The table lists the minimum direct gaps of 13 crystals of two elements, calculated with G0W0@r2SCAN in VASP 6.6.1. Before these calculations, all structures had been relaxed with r2SCAN+D3(BJ). Mean atomic mass is derived from the formula, not from the calculations.

| crystal | minimum direct gap (eV) | mean atomic mass (u) |
|---|---|---|
| SiF4 (C2/c) | 13.2 | 20.8 |
| GeF4 (C2/c) | 10.7 | 29.7 |
| MoF6 (Pnma) | 7.6 | 30.0 |
| SnF4 (C2/c) | 6.7 | 38.9 |
| RuO4 (C2/c) | 4.9 | 33.0 |
| AlSe (P6_3mc) | 3.5 | 53.0 |
| AuCl3 (P2_1/c) | 3.3 | 75.8 |
| PbF4 (C2/c) | 3.2 | 56.6 |
| H11C19 (P2_1/c) | 2.7 | 8.0 |
| ZrS2 (R-3m) | 2.6 | 51.8 |
| WS2 (R3m) | 2.4 | 82.7 |
| GaSe (P6_3mc) | 2.2 | 74.3 |
| InSe (P6_3mc) | 1.3 | 96.9 |

The minimum direct gap is largest for SiF4, at 13.2 eV, and smallest for InSe, at 1.3 eV. Sorting by mean atomic mass shows a tendency: a higher mean atomic mass is usually paired with a smaller minimum direct gap. SnF4 departs from the tendency relative to H11C19: a higher mean atomic mass (38.9 u against 8.0 u) with a larger minimum direct gap (6.7 eV against 2.7 eV).